For 10 point defects in crystals that contain phosphorus, the defect formation energy, outward shift of the neighbours and maximum shift of a host atom were calculated with MACE-MPA-0 using MACE 0.3.16, and the results are collected in the following table.

```
crystal      crystal structure                                                      defect  defect formation energy (eV)  mean outward shift of neighbours (Å)  max. shift of a host atom (Å)
GaInSbP                    R3m  Ga-on-In antisite (next to 1 P and 3 Sb), cell of 32 atoms                         -0.40                                  -0.1                          0.137
SiP                          –     Si-on-P antisite (site 1 of 3), sheet, cell of 36 atoms                          1.46                                   0.0                          0.138
Ga3In2As2P3                 Cm         P vacancy (next to 1 Ga and 3 In), cell of 29 atoms                          1.87                                  -0.4                          0.492
K2Be2AsP                 P-6m2                  Be vacancy (next to 3 P), cell of 23 atoms                          1.99                                   0.1                          0.216
Ga2In3As4P                 R3m         In vacancy (next to 3 As and 1 P), cell of 29 atoms                          2.29                                  -0.3                          0.392
In5As4P                    R3m                  In vacancy (site 4 of 5), cell of 29 atoms                          2.59                                  -0.3                          0.314
Ga4As3P                     Cm                  Ga vacancy (site 2 of 4), cell of 31 atoms                          2.79                                  -0.2                          0.283
GaNi7P2                 I4/mmm                                 P vacancy, cell of 49 atoms                          3.14                                  -0.1                          0.080
Mg2PCl                    P3m1                                 P vacancy, cell of 35 atoms                          3.32                                  -0.1                          0.363
Al4Ga4AsP7                P3m1                  Al vacancy (site 2 of 4), cell of 47 atoms                          4.04                                  -0.1                          0.214
```

The values of outward shift of the neighbours span the interval between the P vacancy in Ga3In2As2P3, at -0.4 Å, and the Be vacancy in K2Be2AsP, at 0.1 Å. A larger outward shift of the neighbours usually goes together with a smaller maximum shift of a host atom in this table. A case that does not fit is that of the Be vacancy in K2Be2AsP and the P vacancy in GaNi7P2. The outward shift of the neighbours is 0.1 Å for the Be vacancy in K2Be2AsP and -0.1 Å for the P vacancy in GaNi7P2, and the maximum shift of a host atom is 0.216 Å and 0.080 Å, so the crystal with the larger outward shift of the neighbours here has the larger maximum shift of a host atom. The same kind of departure appears when the P vacancy in Mg2PCl is compared with the Ga vacancy in Ga4As3P. At -0.1 Å, the outward shift of the neighbours of the P vacancy in Mg2PCl is larger than that of the Ga vacancy in Ga4As3P, which is -0.2 Å, but the maximum shift of a host atom of the P vacancy in Mg2PCl, at 0.363 Å, is larger than the value of 0.283 Å for the Ga vacancy in Ga4As3P. The 4 crystals that contain indium have a mean outward shift of the neighbours of -0.3 Å, compared with -0.1 Å for the others.

The defects are neutral, and their energies refer to atoms exchanged with the pure elements.